Here are 16 crystals that contain gallium with their formation energy, density and mean nearest-neighbour distance. Every value comes from a PBEsol calculation in VASP.

\begin{tabular}{lrrr}
\hline
crystal & formation energy (eV/atom) & density (g/cm³) & mean nearest-neighbour distance (Å) \\
\hline
K2NaGaCl6 (Fm-3m) & -1.6231 & 2.50 & 2.6278 \\
AlGa2BP2N2 (Pm) & -0.4134 & 4.14 & 1.8581 \\
ScGaP2 (R-3m) & -0.6243 & 4.18 & 2.5752 \\
Ga3In2P5 (R3m) & -0.2893 & 4.45 & 2.3990 \\
AlGa6P4N3 (R3m) & -0.2988 & 4.49 & 2.0998 \\
LaSc6GaN8 (C2/m) & -1.6350 & 5.13 & 2.1521 \\
AlGa2N3 (Imm2) & -0.9125 & 5.22 & 1.9092 \\
Ga3AsPN (P2\_1) & -0.3424 & 5.26 & 2.1125 \\
AlGa5BiAs5 (P3m1) & -0.2238 & 5.50 & 2.4794 \\
Ga5BAs2N4 (P3m1) & -0.2862 & 5.84 & 1.9415 \\
ScZn2GaIn2O8 (Pm) & -1.9972 & 5.89 & 1.9973 \\
MgGa2In2CdO8 (Cm) & -1.8374 & 6.13 & 2.0100 \\
GaInSb2N4 (Pm) & 0.2124 & 6.14 & 2.0044 \\
AlGaIn2O4 (P-31m) & -1.8906 & 6.63 & 2.0237 \\
GaN (WC type) & 0.2995 & 6.98 & 2.1565 \\
HfGaCo (P-62m) & -0.6065 & 11.60 & 2.5298 \\
\hline
\end{tabular}

Looking at formation energy, the range runs from -1.9972 eV/atom for ScZn2GaIn2O8 up to 0.2995 eV/atom for GaN. There is no clear pattern between formation energy and mean nearest-neighbour distance across these crystals.